Worked example with crystals that contain zinc: maximum zone-centre phonon frequency without LO shift, Fermi velocity and Young's modulus

The table below lists the maximum zone-centre phonon frequency without LO shift, Fermi velocity and Young's modulus of 7 crystals that contain zinc, all calculated with PBEsol in the unnamed plane-wave code.

<table>
<tr><th>crystal</th><th>structure</th><th>max. phonon at Γ, no LO shift (cm⁻¹)</th><th>mean Fermi velocity (×10⁵ m/s)</th><th>Young's modulus (GPa)</th></tr>
<tr><td>Ti2ZnSn</td><td>Pmmm</td><td>266.08</td><td>3.23</td><td>158</td></tr>
<tr><td>Ac2ZnGe</td><td>Heusler</td><td>124.31</td><td>3.75</td><td>58</td></tr>
<tr><td>Mn2ZnNi</td><td>P4/mmm</td><td>299.24</td><td>2.92</td><td>166</td></tr>
<tr><td>ZnNiGe2</td><td>P-3m1</td><td>269.35</td><td>8.01</td><td>108</td></tr>
<tr><td>ZnIn2</td><td>fluorite</td><td>138.24</td><td>13.39</td><td>37</td></tr>
<tr><td>ZnSnTe2</td><td>Cm</td><td>147.90</td><td>7.83</td><td>53</td></tr>
<tr><td>ZnFe3</td><td>Cu3Au type</td><td>305.77</td><td>2.83</td><td>156</td></tr>
</table>

Among these crystals, Mn2ZnNi has the highest Young's modulus (166 GPa). The lowest value, 37 GPa, is found for ZnIn2. As a general pattern, the Fermi velocity tends to be lower where the Young's modulus is higher. Some crystals may not follow it. Not every pair follows it. Compare Ti2ZnSn and ZnFe3: the Young's modulus of Ti2ZnSn is 158 GPa, that of ZnFe3 is 156 GPa, but for the Fermi velocity we find 3.23 ×10⁵ m/s for Ti2ZnSn and 2.83 ×10⁵ m/s for ZnFe3, so the Fermi velocity of Ti2ZnSn is higher.